## Ionisation energy, electron affinity and band gap of films that contain tellurium

Each row is one of 9 films that contain tellurium. The columns give ionisation energy, electron affinity and band gap. Every value was calculated with WC, using PySCF. The geometries are PBEsol-relaxed.

```
crystal            crystal structure                     film  ionisation energy (eV)  electron affinity (eV)  band gap (eV)
AlCuTe2(110)                   I-42d                    4.2 Å                     5.1                    3.40            1.7
Pb2TeS(11-20)                   R-3m                    4.4 Å                     4.8                    3.33            1.4
Pb5TeSe4(110)                   C2/m                    8.2 Å                     4.6                    3.77            0.9
PbTe(001)                  rock salt                    9.7 Å                     4.5                    3.80            0.7
GeSnTeSe(11-20)                  R3m                    8.4 Å                     4.6                    4.05            0.6
Ge5Te2Se2S(11-20)                R3m                    8.0 Å                     4.8                    4.24            0.6
CdPbTe2(11-20)                  R-3m                    8.8 Å                     4.7                    4.20            0.5
SnTe(001)                  rock salt                    9.4 Å                     4.2                    3.98            0.2
Rh4SbAs3Te4(001)                   –  12 Å, Sb at the surface                     4.9                    4.65            0.2
```

The band gap and the electron affinity tend to move in opposite directions. Crystals with a larger band gap mostly have a smaller electron affinity. Ge5Te2Se2S(11-20) and SnTe(001) form an exception. Ge5Te2Se2S(11-20) has a larger band gap (0.6 eV against 0.2 eV). Its electron affinity is larger all the same (4.24 eV against 3.98 eV).